Results for crystals of space group Cm: band gaps

With GPAW, the band gaps were computed at the PW91 level for 11 crystals of space group Cm, which are collected in the following table. Relaxed structures from PBEsol served as input for the calculations reported here. The column for the mean atomic mass is derived from the chemical formula of each crystal.

| crystal | mean atomic mass (u) | band gap (eV) |
|---|---|---|
| Sc2SiGeO7 | 27.51 | 4.50 |
| HfW2SnN4O4 | 65.41 | 1.49 |
| Zn2Be2Te3S | 70.46 | 1.33 |
| ZrHfW2N4O4 | 63.12 | 1.15 |
| CaInTlN2 | 77.46 | 0.33 |
| HfVO4 | 48.90 | 0.29 |
| Zn2CdO3 | 48.53 | 0.23 |
| Ta3Si3C5 | 62.47 | 0.00 |
| Zr4Te3SeS4 | 79.58 | 0.00 |
| CrAlB3 | 22.28 | 0.00 |
| Ni7PdSi8 | 46.37 | 0.00 |

No clear relation between the mean atomic mass and the band gap is seen in this table. A mean band gap of 1.53 eV is obtained for the 5 crystals that contain oxygen, compared with 0.28 eV for the others. Measured band gaps are usually larger than those calculated with PW91.